Crystals that contain silicon, computed densities of states near the Fermi level

Below are densities of states near the Fermi level of 17 crystals that contain silicon. The values come from r2SCAN calculations run in the unnamed plane-wave code. Before this step, each structure was relaxed with PBE. The mean atomic mass column comes from the chemical formula, not from the calculations.

```
crystal	mean atomic mass (u)	DOS within 0.2 eV of the Fermi level (states/eV per atom)
PdPt5Si3 (C2)	130	0.266
PtSi (Pnma)	112	0.220
HfSi (Pnma)	103	0.209
NbReSi (P-62m)	102	0.647
PdPtSiGe (Pmc2_1)	101	0.264
ZrHfSi2 (Pmc2_1)	81	0.217
W2MoSi4Ge2 (Imm2)	80	0.091
Si3Ge5Sn2 (R3m)	68	0.036
NiIr2Si6 (Immm)	68	0.239
CoPtSi4 (R-3m)	61	0.178
NiMoSi (half-Heusler)	61	0.414
TaNbVSi6 (P2)	55	0.395
Ti2SiGe (C2/m)	49	0.516
NiSi (Pnma)	43	0.245
Ni2RuSi6 (Immm)	43	0.237
ZnCu2SiO4 (P-3m1)	36	0.251
Si3C2 (Imm2)	22	0.293
```

Of all entries, NbReSi shows the highest density of states near the Fermi level (0.647 states/eV per atom) and Si3Ge5Sn2 the lowest (0.036 states/eV per atom). No clear link between density of states near the Fermi level and mean atomic mass appears in these data.